## Computed formation energy, transverse speed of sound and Young's modulus across crystals that contain oxygen

The table below lists the formation energy, transverse speed of sound and Young's modulus of 13 crystals that contain oxygen, all calculated with r2SCAN in the unnamed code.

\begin{tabular}{lrrrr}
\hline
crystal & structure & formation energy (eV/atom) & transverse speed of sound (km/s) & Young's modulus (GPa) \\
\hline
ZrTiPb2O6 & R3m & -2.62 & 2.0 & 89.3 \\
ZrHf2SnO8 & Cm & -3.25 & 2.6 & 129.7 \\
Cu3AgSO & R3m & -0.31 & 1.3 & 27.7 \\
Sr3TaGa3Si2O14 & P321 & -2.93 & 3.2 & 131.2 \\
ZnCd3O4 & Pm-3m & -1.25 & 2.7 & 151.1 \\
ScGaO3 & R-3c & -2.84 & 4.0 & 195.8 \\
Ba2AlRuO6 & Fm-3m & -2.53 & 3.9 & 258.1 \\
Ti2N2O & Cmc2\_1 & -2.04 & 3.3 & 84.0 \\
CaWO4 & I4\_1/a & -2.88 & 2.5 & 100.3 \\
CaLa2MnO6 & R-3 & -3.18 & 3.0 & 144.1 \\
La2MnNiO6 & R-3 & -2.84 & 3.3 & 199.9 \\
Li2TaNbO6 & R-3 & -2.85 & 4.2 & 259.7 \\
SiGe2SnO8 & Pm & -2.02 & 4.9 & 361.9 \\
\hline
\end{tabular}

At the upper end of the transverse speed of sound range is SiGe2SnO8, with 4.9 km/s. At the lower end is Cu3AgSO, with 1.3 km/s. As a rule of thumb for this set, the higher the Young's modulus, the higher the transverse speed of sound, with some exceptions. One exception is ZnCd3O4. Its Young's modulus is higher than that of Ti2N2O (151.1 GPa against 84.0 GPa), yet its transverse speed of sound is lower (2.7 km/s against 3.3 km/s).